Calculated change in volume per atom, distance to the site's neighbours and density of states near the Fermi level of point defects in crystals that contain aluminium

Below are calculated values of change in volume per atom, distance to the site's neighbours and density of states near the Fermi level for 12 point defects in crystals that contain aluminium. All calculations used PBE in VASP.

| crystal | crystal structure | defect | change in volume (%) | mean distance to neighbours (Å) | DOS within 0.4 eV of the Fermi level (states/eV per atom) |
|---|---|---|---|---|---|
| Al4CuPt3 | R3 | 12.5% Cd | 2.756 | 2.7628 | 0.16 |
| Al3PN2 | P3m1 | Zn-doped, cell of 36 atoms | 0.256 | 2.1374 | 0.07 |
| Zn2Al5 | C2/m | 10% Ge | 1.185 | 2.8777 | 0.37 |
| SrAl4 | I4/mmm | Zr-doped, cell of 25 atoms | -4.006 | 3.4195 | 0.44 |
| NbAl6Mo | P4/mmm | Si-doped, cell of 32 atoms | -0.109 | 2.7340 | 0.36 |
| Al3Pd2 | P-3m1 | Pt-doped, cell of 30 atoms | 0.020 | 2.7121 | 0.24 |
| NbAlMoC | P-6m2 | 25% Cd | 2.609 | 3.0970 | 0.54 |
| TiAl4Cu | I-4m2 | Pt-doped, cell of 24 atoms | 0.343 | 2.7931 | 0.43 |
| CaAl2InAs | P3m1 | Pb-doped, cell of 30 atoms | 2.587 | 2.9337 | 0.40 |
| Al2Ga4PN5 | P3m1 | 20% O | 2.660 | 1.9925 | 0.17 |
| LaAl2Ge2 | P-3m1 | Lu-doped, cell of 30 atoms | -1.637 | 3.0269 | 0.36 |
| Al4CuPt | Cmme | In-doped, cell of 36 atoms | 1.325 | 3.1069 | 0.38 |

- Sorting by distance to the site's neighbours shows a tendency: a larger distance to the site's neighbours is usually paired with a higher density of states near the Fermi level.
- The tendency does not hold for Lu-doped LaAl2Ge2 and Pt-doped TiAl4Cu. Although Lu-doped LaAl2Ge2 has the larger distance to the site's neighbours, 3.0269 Å against 2.7931 Å, its density of states near the Fermi level of 0.36 states/eV per atom is lower than the 0.43 states/eV per atom of Pt-doped TiAl4Cu.
- Likewise, Al4CuPt3 with 12.5% Cd and Pt-doped Al3Pd2 do not follow the tendency: although the distance to the site's neighbours of Al4CuPt3 with 12.5% Cd (2.7628 Å) is larger than that of Pt-doped Al3Pd2 (2.7121 Å), the density of states near the Fermi level of Al4CuPt3 with 12.5% Cd (0.16 states/eV per atom) is lower than that of Pt-doped Al3Pd2 (0.24 states/eV per atom).
- With a distance to the site's neighbours of 2.7628 Å for Al4CuPt3 with 12.5% Cd and 2.7931 Å for Pt-doped TiAl4Cu, the two are almost equal in distance to the site's neighbours. Their density of states near the Fermi level, at 0.16 states/eV per atom and 0.43 states/eV per atom, is not.